Calculated degree of spin polarisation near the Fermi level and maximum atomic spin moment for a set of crystals of space group P4/mmm

For 9 crystals of space group P4/mmm, the degree of spin polarisation near the Fermi level and maximum atomic spin moment listed in the table are results of calculations carried out with SIESTA 5.4.2 at the PBE level. Structural relaxation preceded the calculations and was performed with PBEsol. The column of mean atomic masses derives from the formulas and not from the calculations.

```
crystal	degree of spin polarisation (%)	max. spin moment of an atom (μB)	mean atomic mass (u)
Ca2MnCoO6	0.3	2.38	29.00
Sr2MnCoO6	9.8	2.44	38.51
Mn6AlNiC2	20.0	2.47	43.93
Ba2MnCoO6	24.1	2.46	48.45
ZrTi2PbO6	34.8	0.67	49.02
Al3Co2Rh	22.7	0.14	50.29
Fe5Ni4Pt	49.7	2.67	70.91
BaTi2Sb2S	35.8	0.83	84.77
Fe5Ni2Pt3	49.9	2.90	98.19
```

The data suggest that the mean atomic mass is generally higher in crystals whose degree of spin polarisation near the Fermi level is higher. One pair that goes against it is Ba2MnCoO6 and Al3Co2Rh. Although Ba2MnCoO6 has the higher degree of spin polarisation near the Fermi level, 24.1 % compared with 22.7 %, its mean atomic mass of 48.45 u is lower than the 50.29 u of Al3Co2Rh. For the 4 crystals that contain manganese, the mean degree of spin polarisation near the Fermi level comes to 13.6 %, and for the remaining crystals to 38.6 %.